**Calculated longitudinal speed of sound and elastic constant C44 for crystals that contain phosphorus**

The table lists the longitudinal speed of sound and elastic constant C44 of 10 crystals that contain phosphorus, calculated with PET-OMat-S+D3(BJ) in UPET. No calculation enters the mean atomic mass, which is fixed by the chemical formula.

```json
[
  {"crystal": "Ba2PI", "structure": "R-3m", "longitudinal speed of sound (km/s)": 3.199, "C44 (GPa)": 18, "mean atomic mass (u)": 108.13},
  {"crystal": "BaNb2P2O11", "structure": "R-3m", "longitudinal speed of sound (km/s)": 6.133, "C44 (GPa)": 49, "mean atomic mass (u)": 35.07},
  {"crystal": "B4Sb2AsP", "structure": "I-42m", "longitudinal speed of sound (km/s)": 6.810, "C44 (GPa)": 120, "mean atomic mass (u)": 49.08},
  {"crystal": "GaIn2As2P", "structure": "I-4m2", "longitudinal speed of sound (km/s)": 4.379, "C44 (GPa)": 39, "mean atomic mass (u)": 80.03},
  {"crystal": "GaIn5P6", "structure": "P3m1", "longitudinal speed of sound (km/s)": 4.852, "C44 (GPa)": 28, "mean atomic mass (u)": 69.14},
  {"crystal": "In5AsP4", "structure": "I-4", "longitudinal speed of sound (km/s)": 4.540, "C44 (GPa)": 40, "mean atomic mass (u)": 77.29},
  {"crystal": "MgSiP2", "structure": "I-42d", "longitudinal speed of sound (km/s)": 7.176, "C44 (GPa)": 53, "mean atomic mass (u)": 28.58},
  {"crystal": "In3As2P", "structure": "P6_3mc", "longitudinal speed of sound (km/s)": 4.139, "C44 (GPa)": 22, "mean atomic mass (u)": 87.55},
  {"crystal": "Ga4In4Sb4As3P", "structure": "P3m1", "longitudinal speed of sound (km/s)": 3.996, "C44 (GPa)": 21, "mean atomic mass (u)": 92.56},
  {"crystal": "NbRuP", "structure": "half-Heusler", "longitudinal speed of sound (km/s)": 6.338, "C44 (GPa)": 90, "mean atomic mass (u)": 74.98}
]
```

The elastic constant C44 mostly increases together with the longitudinal speed of sound. The trend does not hold for GaIn5P6 and GaIn2As2P. Although the longitudinal speed of sound of GaIn5P6 is higher (4.852 km/s compared with 4.379 km/s), its elastic constant C44 is lower, at 28 GPa against 39 GPa. Values of the elastic constant C44 lie between 18 GPa, for Ba2PI, and 120 GPa, for B4Sb2AsP.